The following table gives maximum atomic spin moment, distance to the site's neighbours and gap between filled and empty levels for each of 13 tantalum-doped crystals, as calculated at the r2SCAN level in the unnamed code.

| crystal | crystal structure | defect | max. spin moment of an atom (μB) | mean distance to neighbours (Å) | gap between filled and empty levels (eV) |
|---|---|---|---|---|---|
| MgMoO4 | C2/m | Ta-doped, cell of 24 atoms | 0.37 | 1.847 | 0.2 |
| HfW2O8 | P-3m1 | Ta-doped, cell of 33 atoms | 0.59 | 1.848 | 0.0 |
| Sr2ZnMoO6 | I4/m | Ta-doped, cell of 40 atoms | 0.09 | 1.977 | 0.0 |
| Zr3HfO8 | Pmm2 | Ta-doped, cell of 24 atoms | 0.37 | 1.994 | 0.2 |
| LiNbO3 | R3c | Ta-doped, cell of 70 atoms | 0.26 | 1.998 | 0.0 |
| Sr2Ti3O8 | C2/m | Ta-doped, cell of 26 atoms | 0.44 | 2.006 | 0.0 |
| HfNb3O6 | R-3 | Ta-doped, cell of 40 atoms | 0.07 | 2.016 | 0.1 |
| ZrHfSiGeO8 | I-4 | Ta-doped, cell of 48 atoms | 0.45 | 2.178 | 1.1 |
| Cu2ZnSnS4 | I-4 | Ta-doped, cell of 32 atoms | 0.51 | 2.350 | 0.0 |
| CdGeP2 | I-42d | Ta-doped, cell of 32 atoms | 0.45 | 2.395 | 0.2 |
| GaP | zinc blende | Ta-doped, cell of 32 atoms | 0.93 | 2.428 | 0.7 |
| InP | wurtzite | Ta-doped, cell of 36 atoms | 0.96 | 2.457 | 0.2 |
| InCuSe2 | I-42d | Ta-doped, cell of 32 atoms | 1.09 | 2.521 | 0.0 |

When the crystals are compared pairwise, the one with the larger maximum atomic spin moment mostly has the larger distance to the site's neighbours too. An exception is found in Ta-doped HfW2O8 and Ta-doped HfNb3O6. The maximum atomic spin moment is 0.59 μB for Ta-doped HfW2O8 and 0.07 μB for Ta-doped HfNb3O6, so Ta-doped HfW2O8 has the larger maximum atomic spin moment, while its distance to the site's neighbours, 1.848 Å, is smaller than that of Ta-doped HfNb3O6, 2.016 Å. Averaged over the 8 crystals that contain oxygen, the distance to the site's neighbours is 1.983 Å. For the remaining crystals the average is 2.430 Å.